Below you'll find 10 crystals that contain silicon with their effective electron mass, effective hole mass and band gap. These are calculated values. The method was mBJ, run in VASP. The crystal structures had been relaxed beforehand with r2SCAN, a different method from the one used here. Mean atomic mass needs no calculation here. The formula alone gives it.

| crystal | structure | electron mass (mₑ) | hole mass (mₑ) | band gap (eV) | mean atomic mass (u) |
|---|---|---|---|---|---|
| Si5Ge3Sn2 | Cm | 0.263 | 0.189 | 0.61 | 59.57 |
| Si7SnC8 | F-43m | 0.360 | 0.566 | 2.17 | 25.71 |
| Si4SnC5 | R3m | 0.388 | 0.617 | 1.56 | 29.11 |
| Ti5SiN8 | F-43m | 0.431 | 0.809 | 1.14 | 27.11 |
| Si2GeSnO8 | Imm2 | 0.370 | 1.587 | 4.46 | 31.29 |
| Si2GeSnO8 | P-1 | 0.371 | 1.647 | 4.20 | 31.29 |
| Si3SnO8 | Pmmm | 0.403 | 1.661 | 4.74 | 27.58 |
| Si2SnPbO8 | Imm2 | 0.322 | 1.815 | 2.81 | 42.51 |
| ZrSiGeSnO8 | Pmmm | 0.532 | 2.952 | 2.71 | 36.55 |
| LuAlSi2O7 | C2/c | 0.500 | 3.506 | 6.21 | 33.65 |

Crystals with a larger effective hole mass mostly have a larger band gap as well. It is a tendency, not a strict rule. ZrSiGeSnO8 and Si2GeSnO8 (Imm2) go against this. ZrSiGeSnO8 has the larger effective hole mass, 2.952 mₑ against 1.587 mₑ. Yet its band gap is smaller, 2.71 eV against 4.46 eV. The band gap ranges from 0.61 eV for Si5Ge3Sn2 to 6.21 eV for LuAlSi2O7.